### Densities of states near the Fermi level for crystals of four elements

Calculations with r2SCAN in GPAW 26.7.0 supplied the densities of states near the Fermi level shown here for 11 crystals of four elements. All crystal structures had been relaxed with rev-vdW-DF2 before these calculations. Values of mean atomic mass follow from the formula alone.

| crystal | structure | mean atomic mass (u) | DOS within 0.2 eV of the Fermi level (states/eV per atom) |
|---|---|---|---|
| LiTaAuCl6 | R3 | 66.4 | 0.594 |
| PtSnPbC | P3m1 | 133.3 | 0.467 |
| ZrGeSnC | P3m1 | 73.6 | 0.542 |
| Mo3Sn2Pb2C3 | P3m1 | 97.6 | 0.456 |
| NbMoSnSe6 | P3m1 | 86.8 | 0.393 |
| Ge2BiSbSe5 | P3m1 | 96.8 | 0.094 |
| Mo3Ge2Sn2C3 | P3m1 | 70.7 | 0.490 |
| Si2GeSnC2 | P3m1 | 45.3 | 0.280 |
| TaWTe2Se2 | P-6m2 | 129.7 | 0.495 |
| Ga2BSbN4 | P-6m2 | 41.0 | 0.222 |
| Cu2SnPbTe5 | P3m1 | 121.2 | 0.544 |

Among all entries, LiTaAuCl6 shows the highest density of states near the Fermi level (0.594 states/eV per atom) and Ge2BiSbSe5 the lowest (0.094 states/eV per atom). In this set, knowing the density of states near the Fermi level of a crystal says little about its mean atomic mass. Close in density of states near the Fermi level, at 0.490 states/eV per atom and 0.495 states/eV per atom, the crystals Mo3Ge2Sn2C3 and TaWTe2Se2 still differ markedly in mean atomic mass, with 70.7 u and 129.7 u.